The table lists the band gaps of 6 crystals that contain oxygen, calculated with revPBE in Quantum ESPRESSO. Geometries were taken from a prior relaxation with PBE. The mean atomic mass is not a result of the calculations. It follows from the formula.

```
crystal    structure  mean atomic mass (u)  band gap (eV)
Sr2I2O          Cmmm                    89          2.676
BaHf2PbO6       Amm2                    80          3.697
HfSi2SnO8         P1                    40          3.494
K4SnO4           P-1                    38          2.533
Cr2NiO4         Imma                    32          0.000
NaTi2O3        P-3m1                    28          0.000
```

Where the mean atomic mass is higher, the band gap is usually larger too. Compare Sr2I2O and BaHf2PbO6: mean atomic mass 89 u and 80 u, band gap 2.676 eV and 3.697 eV. Despite the higher mean atomic mass, Sr2I2O has the smaller band gap.